On the work function, density of states near the Fermi level and surface energy of films with (010) faces

Here I collect 13 films with (010) faces together with their work function, density of states near the Fermi level and surface energy. All values come from my own r2SCAN calculations in VASP.

```
crystal	crystal structure	film	work function (eV)	DOS within 0.2 eV of the Fermi level (states/eV per atom)	surface energy (J/m²)
Ti3MoN2(010)	Imm2	8.3 Å	3.58	0.790	2.004
TiSi(010)	Cmmm	4.1 Å	3.60	0.405	1.057
TaNbC2(010)	C2/m	6.3 Å	4.04	0.379	3.320
Ti2WMoC4(010)	C2/m	6.1 Å	4.14	0.452	3.135
TiTaAl3Co(010)	Amm2	5.5 Å	4.30	0.767	2.251
PdIrGe2(010)	Pmc2_1	6.2 Å	4.39	0.288	1.610
Cu2SnTe3(010)	Imm2	12.9 Å	4.55	0.063	0.301
WMo2(010)	Fmmm	11.1 Å	4.58	0.695	3.144
Ta3CN2(010)	Amm2	9.0 Å	4.63	0.461	3.630
TiMoP2(010)	Imm2	8.2 Å	4.65	0.593	2.598
TaNbP2(010)	Pmm2	8.3 Å	4.70	0.541	2.843
ZrHfCo4Si4(010)	C2/m	3.7 Å	4.71	0.760	2.576
NiCu2(010)	Immm	10.6 Å	4.76	0.689	2.049
```

At one end of the range in surface energy stands Ta3CN2(010) with 3.630 J/m², at the other Cu2SnTe3(010) with 0.301 J/m². In this set, the surface energy and the work function appear to vary independently of each other. Of the crystals in the table, 3 contain carbon. Their mean surface energy is 3.362 J/m², against 2.043 J/m² for the remaining ones.